# Calculated values of Young's modulus and elastic constant C12 for crystals of space group P3m1

The table lists the Young's modulus and elastic constant C12 of 10 crystals of space group P3m1, calculated with MACE-MPA-0 in MACE. Whether every crystal listed here can be synthesised was not established by the calculations. Some are known only as hypothetical structures.

```
crystal        Young's modulus (GPa)  C12 (GPa)
Mg8Hg4Te7Se4S                  37.08         29
Mn5HgTe6                       33.55         33
InAgSe2                        23.80         38
GaIn2P3                        80.85         47
Al2GaCo2                      177.51         82
AlGaCO                        155.59        104
MnFePd9Pt                     166.44        119
NdYO3                          86.03        133
Ta3Cr3C4                      279.63        173
TaCrMo2N4                     422.32        225
```

A higher Young's modulus tended to go with a higher elastic constant C12. An exception appeared between Al2GaCo2 and NdYO3. The Young's modulus was 177.51 GPa for Al2GaCo2 and 86.03 GPa for NdYO3, but the elastic constant C12 was 82 GPa and 133 GPa, so the elastic constant C12 of Al2GaCo2 was lower.